# Calculated effective electron mass and effective hole mass for crystals of four elements

Calculated effective electron mass and effective hole mass for 9 crystals of four elements (PBEsol, Quantum ESPRESSO 7.5). The column of mean atomic mass was worked out from the formulae, not calculated.

```json
[
  {"crystal": "ZrHfGeO6 (P3m1)", "electron mass (mₑ)": 1.11, "mean atomic mass (u)": 49, "hole mass (mₑ)": 0.99},
  {"crystal": "K2ZnCl2F2 (I4/mmm)", "electron mass (mₑ)": 0.51, "mean atomic mass (u)": 36, "hole mass (mₑ)": 0.87},
  {"crystal": "BaHf2PbO6 (Pm)", "electron mass (mₑ)": 0.80, "mean atomic mass (u)": 80, "hole mass (mₑ)": 0.67},
  {"crystal": "BaSrAg4O4 (I-4m2)", "electron mass (mₑ)": 0.56, "mean atomic mass (u)": 72, "hole mass (mₑ)": 0.52},
  {"crystal": "AlGa5In2P8 (P3m1)", "electron mass (mₑ)": 0.17, "mean atomic mass (u)": 53, "hole mass (mₑ)": 0.32},
  {"crystal": "MgZn3Te2Se2 (P3m1)", "electron mass (mₑ)": 0.13, "mean atomic mass (u)": 79, "hole mass (mₑ)": 0.30},
  {"crystal": "MgCdHgS3 (P3m1)", "electron mass (mₑ)": 0.10, "mean atomic mass (u)": 72, "hole mass (mₑ)": 0.25},
  {"crystal": "MgZnCdTe3 (P3m1)", "electron mass (mₑ)": 0.10, "mean atomic mass (u)": 97, "hole mass (mₑ)": 0.22},
  {"crystal": "Zn3Hg2SeS4 (R3m)", "electron mass (mₑ)": 0.06, "mean atomic mass (u)": 80, "hole mass (mₑ)": 0.18}
]
```

- The effective electron mass broadly follows the effective hole mass: a larger effective hole mass usually comes with a larger effective electron mass.
- The trend fails for K2ZnCl2F2 and BaHf2PbO6. Although the effective hole mass of K2ZnCl2F2 is larger (0.87 mₑ, against 0.67 mₑ), its effective electron mass is smaller, at 0.51 mₑ against 0.80 mₑ.
- ZrHfGeO6 has the largest effective hole mass, at 0.99 mₑ. Zn3Hg2SeS4 has the smallest, at 0.18 mₑ.
- Mean effective hole mass: 0.73 mₑ for the 3 crystals that contain oxygen, 0.36 mₑ for the rest.